Calculated values, PBE in the unnamed code: change in volume per atom and maximum atomic spin moment for 14 point defects in crystals that contain nickel, one row per crystal.

| crystal | crystal structure | defect | change in volume (%) | max. spin moment of an atom (μB) |
|---|---|---|---|---|
| Fe2CoNi2 | Cm | 16.7% Mn | 0.8 | 3.0 |
| Fe6Co6NiPt | P4mm | 8.33% Ru | 1.0 | 2.8 |
| FeNi2 | I4/mmm | Pt-doped, cell of 27 atoms | 1.7 | 2.7 |
| Fe3Ni4 | R3m | 16.7% Mo | 3.2 | 2.6 |
| TaNb2Co8Ni | Pmm2 | 6.25% Mn | 0.3 | 1.9 |
| GaNi | CsCl type | Mn-doped, cell of 32 atoms | 0.3 | 1.8 |
| Co2NiRh | Pmm2 | 25% Ru | 3.4 | 1.8 |
| CoNiGe2 | Pmc2_1 | 12.5% Fe, +2% biaxial strain in the (100) plane | 0.0 | 1.0 |
| Al7Ni6Ru | P4/mmm | 8.33% Fe | -0.1 | 0.9 |
| Ni3Pd | P4/mmm | 12.5% Ag | 0.5 | 0.7 |
| Ni | fcc | Zn-doped, cell of 27 atoms | 0.7 | 0.7 |
| Al3CoNiPt | C2/m | Ir-doped, cell of 24 atoms | -0.6 | 0.7 |
| NiAgAuPd | Cm | 11.1% Cu | -0.6 | 0.5 |
| Rb2NiTe2 | Immm | P-doped, cell of 35 atoms | -1.0 | 0.3 |

Co2NiRh with 25% Ru has the largest change in volume per atom in the table (3.4 %), and P-doped Rb2NiTe2 has the smallest change in volume per atom (-1.0 %). Where the change in volume per atom is larger, the maximum atomic spin moment is usually larger too. The rule is not strict. Co2NiRh with 25% Ru and Fe2CoNi2 with 16.7% Mn do not fit the trend: change in volume per atom 3.4 % against 0.8 %, yet maximum atomic spin moment 1.8 μB against 3.0 μB, so the maximum atomic spin moment of Co2NiRh with 25% Ru is smaller. Mean change in volume per atom: 1.7 % over the 4 crystals that contain iron, 0.3 % over all others.